We ran PBEsol calculations in VASP for 10 crystals that contain palladium and report their formation energy, density of states near the Fermi level, mean nearest-neighbour distance and density in the following table.

| crystal | formation energy (eV/atom) | DOS within 0.2 eV of the Fermi level (states/eV per atom) | mean nearest-neighbour distance (Å) | density (g/cm³) |
|---|---|---|---|---|
| PdIrSiGe (Pm) | -0.5798 | 0.2 | 2.4388 | 11.1 |
| Pd3W2MoSi3 (I4mm) | -0.1039 | 0.9 | 2.6215 | 11.2 |
| PdTeSe (P3m1) | -0.3563 | 0.4 | 2.5982 | 8.1 |
| TiPdSi2 (Pmmm) | -0.6087 | 0.5 | 2.6447 | 6.3 |
| AlCuPd2 (Heusler) | -0.6319 | 0.4 | 2.5924 | 9.4 |
| AgPd (WC type) | -0.0427 | 0.5 | 2.7828 | 11.5 |
| PdRh3 (Cu3Au type) | 0.0968 | 1.8 | 2.6894 | 12.5 |
| NiPdPt (P3m1) | -0.0076 | 1.6 | 2.5739 | 14.7 |
| Pd5PtGe3 (Amm2) | -0.5572 | 0.2 | 2.5154 | 11.7 |
| MnFeNi3Pd3 (P2/m) | -0.0774 | 0.7 | 2.5558 | 10.1 |

In most cases, the crystal with the higher density of states near the Fermi level also has the higher formation energy. Against the tendency, the formation energy of Pd3W2MoSi3 is lower than that of AgPd (-0.1039 eV/atom against -0.0427 eV/atom), even though Pd3W2MoSi3 has the higher density of states near the Fermi level (0.9 states/eV per atom against 0.5 states/eV per atom).